## Table of band gap and lattice parameter c for crystals with the wurtzite structure

In the following table you will find 8 crystals with the wurtzite structure together with their band gap and lattice parameter c. All of these numbers were calculated with PBE+rVV10L in VASP 6.6.1.

| crystal | band gap (eV) | c (Å) |
|---|---|---|
| SiC | 2.236 | 5.07 |
| GaN | 1.730 | 5.23 |
| CdS | 1.073 | 6.80 |
| BP | 0.976 | 5.30 |
| SnC | 0.797 | 5.87 |
| CdTe | 0.625 | 7.62 |
| InP | 0.542 | 6.87 |
| CdSe | 0.509 | 7.12 |

I find the largest band gap for SiC, 2.236 eV, and the smallest for CdSe, 0.509 eV. Crystals with a larger band gap mostly have a smaller lattice parameter c. The tendency does not hold for CdS and BP. The band gap of CdS is 1.073 eV and that of BP is 0.976 eV, but the lattice parameter c of CdS, 6.80 Å, is larger than the 5.30 Å of BP. Averaged over the 3 crystals that contain cadmium, the band gap is 0.736 eV, compared with 1.256 eV for the remaining crystals. The series CdS 1.073 eV, CdSe 0.509 eV, CdTe 0.625 eV differs in a single element, taken from successive rows of one group, yet the band gap does not move steadily one way.